## Computed shear modulus and minimum optical phonon frequency for crystals of space group P4mm

For 15 crystals of space group P4mm, the shear modulus and minimum optical phonon frequency were calculated with MACE-MPA-0, using MACE 0.3.16, and are collected in the table.

```json
[
  {"crystal": "ZnCo3Ni3Pd", "shear modulus (GPa)": 86, "min. optical phonon at Γ (cm⁻¹)": 74.44},
  {"crystal": "ScCoBC", "shear modulus (GPa)": 55, "min. optical phonon at Γ (cm⁻¹)": 88.62},
  {"crystal": "TaCo3Ru3W", "shear modulus (GPa)": 129, "min. optical phonon at Γ (cm⁻¹)": 107.08},
  {"crystal": "NiPd2PtSi4", "shear modulus (GPa)": 62, "min. optical phonon at Γ (cm⁻¹)": 70.54},
  {"crystal": "LaLuCu2Te2O2", "shear modulus (GPa)": 16, "min. optical phonon at Γ (cm⁻¹)": 34.44},
  {"crystal": "Ni2PdPt", "shear modulus (GPa)": 78, "min. optical phonon at Γ (cm⁻¹)": 94.34},
  {"crystal": "TiIr3Ru3Mo", "shear modulus (GPa)": 160, "min. optical phonon at Γ (cm⁻¹)": 99.75},
  {"crystal": "TiVCN", "shear modulus (GPa)": 164, "min. optical phonon at Γ (cm⁻¹)": 125.57},
  {"crystal": "FeNi2Pt", "shear modulus (GPa)": 92, "min. optical phonon at Γ (cm⁻¹)": 102.27},
  {"crystal": "Co2CuAg", "shear modulus (GPa)": 46, "min. optical phonon at Γ (cm⁻¹)": 91.04},
  {"crystal": "Al9CuAgIr", "shear modulus (GPa)": 17, "min. optical phonon at Γ (cm⁻¹)": 25.34},
  {"crystal": "NaLiFe2Sb2", "shear modulus (GPa)": 9, "min. optical phonon at Γ (cm⁻¹)": 27.73},
  {"crystal": "TiAlNiRu", "shear modulus (GPa)": 84, "min. optical phonon at Γ (cm⁻¹)": 150.48},
  {"crystal": "HfAlCoRh", "shear modulus (GPa)": 54, "min. optical phonon at Γ (cm⁻¹)": 114.34},
  {"crystal": "Fe2Co2Au3Pt", "shear modulus (GPa)": 47, "min. optical phonon at Γ (cm⁻¹)": 58.38}
]
```

The shear modulus ranges from 9 GPa for NaLiFe2Sb2 to 164 GPa for TiVCN. In general, the shear modulus is higher where the minimum optical phonon frequency is higher. One exception is given by HfAlCoRh and ZnCo3Ni3Pd, with values of minimum optical phonon frequency of 114.34 cm⁻¹ and 74.44 cm⁻¹ and values of shear modulus of 54 GPa and 86 GPa. Here the crystal with the higher minimum optical phonon frequency, HfAlCoRh, has the lower shear modulus. A second departure is seen between TiAlNiRu and TiIr3Ru3Mo. The minimum optical phonon frequency is higher for TiAlNiRu (150.48 cm⁻¹) than for TiIr3Ru3Mo (99.75 cm⁻¹), whereas the shear modulus is lower for TiAlNiRu (84 GPa) than for TiIr3Ru3Mo (160 GPa). The mean shear modulus is 136 GPa for the 3 crystals that contain titanium and 58 GPa for all others.